Below you'll find 6 crystals that contain zinc with their band gap and effective hole mass. These are calculated values. The method was PBE, run in PySCF 2.15.1. I took structures that had already been relaxed with PBEsol. The mean atomic mass is simply taken from the composition.

```
crystal,band gap (eV),mean atomic mass (u),hole mass (mₑ)
ZnCdSn2O6 (R3),1.21,51,2.736
Zn3WN4 (P2_1),0.69,55,0.953
YZnAgP2 (P3m1),0.36,65,0.173
ZnAlGaSe4 (I-4),1.99,68,0.347
ZnSe (wurtzite),1.36,72,0.271
LuZnAgP2 (P3m1),0.40,82,0.167
```

Crystals with a higher mean atomic mass mostly have a smaller effective hole mass. It is a tendency, not a strict rule. ZnAlGaSe4 is one case that doesn't fit. Its mean atomic mass of 68 u is higher than the 65 u of YZnAgP2. Its effective hole mass of 0.347 mₑ is larger than the 0.173 mₑ of YZnAgP2. The effective hole mass ranges from 0.167 mₑ for LuZnAgP2 to 2.736 mₑ for ZnCdSn2O6.